**Surface energy and ionisation energy of films with (110) faces that contain arsenic**

Calculations with LDA in CP2K give the surface energy and ionisation energy of 7 films with (110) faces that contain arsenic, collected in the table below.

| crystal | crystal structure | film | surface energy (J/m²) | ionisation energy (eV) |
|---|---|---|---|---|
| ScAsO4(110) | I4_1/amd | 9.5 Å | 1.078 | 8.1 |
| Ga3AsN2(110) | Cmc2_1 | 10.3 Å | 1.049 | 5.6 |
| BAs(110) | zinc blende | 16.9 Å | 1.895 | 5.2 |
| Mn2As2O7(110) | C2/m | 10.4 Å | 0.617 | 5.2 |
| CdGeAs2(110) | I-42d | 12.6 Å | 0.680 | 5.0 |
| InAs(110) | zinc blende | 6.5 Å | 0.677 | 5.0 |
| In2SbAs(110) | I-42d | 6.7 Å | 0.604 | 4.8 |

Looking at ionisation energy alone, ScAsO4(110) leads with 8.1 eV, and In2SbAs(110) trails with 4.8 eV. As a rule, ionisation energy and surface energy rise together in this table. Not every pair fits. With an ionisation energy of 5.2 eV, Mn2As2O7(110) is ahead of CdGeAs2(110) at 5.0 eV, but its surface energy of 0.617 J/m² is lower than the 0.680 J/m² of CdGeAs2(110).